The table lists the work function and mean nearest-neighbour distance of 7 films with (001) faces. I calculated all values with r2SCAN in the unnamed code.

```
crystal       crystal structure    film  work function (eV)  mean nearest-neighbour distance (Å)
Pd(001)                     fcc   7.8 Å                 5.1                                 2.74
Cu(001)                     fcc   3.6 Å                 4.7                                 2.46
RhSb2(001)               P2_1/c   9.0 Å                 4.6                                 2.57
V3Cu2(001)               I4/mmm   6.9 Å                 4.6                                 2.55
PtSn4(001)                 Ccce   6.4 Å                 4.2                                 2.65
NbC(001)              rock salt  17.9 Å                 3.6                                 2.20
Sr2CuO3(001)               Immm  12.7 Å                 2.0                                 2.13
```

The mean nearest-neighbour distance and the work function tend to move together in this set: crystals with a larger mean nearest-neighbour distance usually have a larger work function. The tendency does not hold for PtSn4(001) and Cu(001). With 2.65 Å against 2.46 Å, PtSn4(001) has the larger mean nearest-neighbour distance, but its work function, 4.2 eV, is smaller than that of Cu(001), 4.7 eV. At the top of the work function range is Pd(001) with 5.1 eV, and at the bottom is Sr2CuO3(001) with 2.0 eV.